### Computed density of states near the Fermi level, change in volume per atom, substitution energy and distance to the site's neighbours of aluminium-doped crystals

The data cover 8 aluminium-doped crystals. Their density of states near the Fermi level, change in volume per atom, substitution energy and distance to the site's neighbours were computed in VASP 6.6.1 at the LDA level.

| crystal | crystal structure | defect | DOS within 0.4 eV of the Fermi level (states/eV per atom) | change in volume (%) | substitution energy (eV) | mean distance to neighbours (Å) |
|---|---|---|---|---|---|---|
| AgAu2Sn | P-6m2 | Al-doped, cell of 32 atoms | 0.43 | -1.25 | -0.325 | 2.6204 |
| ZnBe4Pd | F-43m | Al-doped, cell of 24 atoms | 0.14 | 0.38 | -0.546 | 2.5484 |
| GeFe2O4 | spinel | Al-doped, cell of 28 atoms | 0.49 | -0.76 | -3.618 | 1.7699 |
| MgB2 | P6/mmm | Al-doped, cell of 24 atoms | 0.23 | 7.10 | 2.722 | 2.0349 |
| SiGe2C | R3m | Al-doped, cell of 28 atoms | 0.19 | -0.15 | 0.424 | 2.3422 |
| Ca3Rh4Sn13 | Pm-3n | Al-doped, cell of 40 atoms | 0.38 | -0.36 | 0.367 | 3.2550 |
| In | I4/mmm | Al-doped, cell of 27 atoms | 0.42 | -0.88 | 0.425 | 3.2115 |
| LaNiBN | P4/nmm | Al-doped, cell of 32 atoms | 0.39 | 1.45 | 0.886 | 2.1838 |

Among these crystals, the density of states near the Fermi level is highest for Al-doped GeFe2O4 (0.49 states/eV per atom). It is lowest for Al-doped ZnBe4Pd (0.14 states/eV per atom). A higher density of states near the Fermi level tends to go with a smaller change in volume per atom. The rule does not hold for every pair. Al-doped MgB2 and Al-doped ZnBe4Pd go against this tendency. Al-doped MgB2 has the higher density of states near the Fermi level of the two (0.23 states/eV per atom against 0.14 states/eV per atom). Yet its change in volume per atom is larger (7.10 % against 0.38 %).

Each defect is neutral. Its energy is computed for atoms exchanged with the pure elements.